Results for films that contain silicon: surface energy and mean nearest-neighbour distance

r2SCAN calculations in VASP give the surface energy and mean nearest-neighbour distance shown below for 9 films that contain silicon.

| crystal | crystal structure | film | surface energy (J/m²) | mean nearest-neighbour distance (Å) |
|---|---|---|---|---|
| VCoSi(110) | half-Heusler | 7.6 Å | 2.95 | 2.252 |
| W3Mo2Si10(010) | Fmmm | 7.8 Å | 2.53 | 2.522 |
| SiN2(001) | Pa-3 | 4.4 Å | 2.35 | 1.592 |
| PtIrSi2(100) | Pmn2_1 | 7.1 Å | 2.06 | 2.337 |
| Pd6Si2Ge(10-10) | P-62m | 11.3 Å | 1.50 | 2.408 |
| ThSiO4(110) | I4_1/amd | 5.0 Å | 1.25 | 1.755 |
| PtSi(010) | Pnma | 3.6 Å | 1.22 | 2.428 |
| CaLi2SiO4(100) | I-42m | 10.1 Å | 1.16 | 1.789 |
| SrAlSi(11-20) | P-6m2 | 6.4 Å | 0.99 | 2.709 |

With 2.709 Å, SrAlSi(11-20) tops the table in mean nearest-neighbour distance. At the bottom is SiN2(001), with 1.592 Å. Across these crystals, the surface energy says little about the mean nearest-neighbour distance.